This table gathers calculated values of the minimum direct gap and density for 9 crystals that contain lanthanum. All of them come from PBE calculations run in Quantum ESPRESSO.

```
crystal             minimum direct gap (eV)  density (g/cm³)
LaAlO3 (P6_3/mmc)                       3.3             5.13
La2YGaO6 (R-3)                          4.4             6.36
Cs2RbLaCl6 (Fm-3m)                      4.6             2.80
Ba2LaTaO6 (Fm-3m)                       3.5             6.87
La3YO6 (P3m1)                           4.0             6.26
LaLuAl2O6 (Pmma)                        4.4             7.26
La4MgHgSe8 (I-4)                        0.5             6.28
LaCuNCl (R3m)                           2.2             4.46
LiLaTi2O6 (P4/mmm)                      2.3             4.75
```

The values for minimum direct gap and density appear unrelated in this table. Averaged over the 6 crystals that contain oxygen, the density is 6.11 g/cm³. For the rest of the table the mean is 4.51 g/cm³. Looking at the density column, LaLuAl2O6 stands at the top with 7.26 g/cm³, whereas Cs2RbLaCl6, at 2.80 g/cm³, has the lowest density of the table.